### Computed band gap and surface energy for films with (001) faces

We calculated the band gap and surface energy of 11 films with (001) faces. The method was r2SCAN+rVV10, and the runs were done in the unnamed code.

\begin{tabular}{lrrrr}
\hline
crystal & crystal structure & film & band gap (eV) & surface energy (J/m²) \\
\hline
Cu(001) & fcc & 14.3 Å & 0.00 & 2.1 \\
ZrRuP(001) & Pnma & 7.3 Å & 0.00 & 2.7 \\
NiPdSiGe(001) & P2\_1/m & 18.0 Å & 0.00 & 1.6 \\
Ga4Ni3(001) & C2/m & 4.6 Å & 0.00 & 1.5 \\
ZrAg(001) & P4/nmm & 19.6 Å & 0.00 & 2.7 \\
SbO2(001) & C2/c & 9.2 Å & 0.00 & 1.6 \\
YP5(001) & P2\_1/m & 5.2 Å & 0.00 & 1.2 \\
CdO(001) & P4\_2/mnm & 5.4 Å & 0.69 & 1.3 \\
PbS(001) & rock salt & 9.0 Å & 1.23 & 0.4 \\
MoPbO4(001) & I4\_1/a & 6.2 Å & 3.41 & 0.4 \\
NaMgF3(001) & Pnma & 5.4 Å & 6.50 & 0.8 \\
\hline
\end{tabular}

Now compare the surface energy with the band gap. Crystals whose surface energy is higher mostly have a smaller band gap. This is a tendency, not a strict rule. Compare NaMgF3(001) with PbS(001). The surface energy is 0.8 J/m² for NaMgF3(001) and 0.4 J/m² for PbS(001). The band gap is 6.50 eV for NaMgF3(001) and 1.23 eV for PbS(001). So here the trend breaks, since the band gap of NaMgF3(001) is larger.